### Minimum direct gaps for crystals of three elements

The table lists minimum direct gaps for 21 crystals of three elements, calculated with PBE0 in the unnamed code. Structures: relaxed with PBE prior to these calculations. Unlike the other values, the mean atomic mass is not computed. It is derived from the formula.

| crystal | structure | minimum direct gap (eV) | mean atomic mass (u) |
|---|---|---|---|
| In5AsP4 | Imm2 | 1.54 | 77.29 |
| Sc3InN4 | P4/mmm | 2.08 | 38.21 |
| Sc3GaN4 | Cmmm | 2.32 | 32.58 |
| YSc2N3 | C2/m | 2.40 | 36.81 |
| K2BaSi4 | Ima2 | 2.44 | 46.84 |
| Sc3InN4 | C2/m | 2.74 | 38.21 |
| Ti3Se2O4 | C2 | 3.07 | 40.62 |
| ScInN2 | R-3m | 3.10 | 46.95 |
| ScGaN2 | R-3m | 3.17 | 35.67 |
| Sc3BN4 | R-3m | 3.17 | 25.21 |
| Sc3AlN4 | R-3m | 3.39 | 27.23 |
| Al3As2P | P3m1 | 3.54 | 43.63 |
| ZrSiO4 | Cmmm | 3.79 | 30.55 |
| FeHO2 | Pnma | 4.18 | 22.21 |
| SrTiO3 | P4mm | 4.60 | 36.70 |
| HfTiO4 | P-4m2 | 4.67 | 48.39 |
| V2Cd2O7 | C2/m | 4.93 | 39.88 |
| YTaO4 | P-4m2 | 5.01 | 55.64 |
| Cs3Na2Br5 | I4/mmm | 5.46 | 84.42 |
| ZnSiO3 | R-3 | 6.44 | 28.29 |
| KYF4 | R-3m | 9.98 | 34.00 |

The minimum direct gap of KYF4, 9.98 eV, is the largest in the table. That of In5AsP4, 1.54 eV, is the smallest. In this table, mean atomic mass does not follow minimum direct gap in any clear way. Crystals that contain yttrium (3 of them) average 5.80 eV in minimum direct gap. The remaining crystals average 3.59 eV.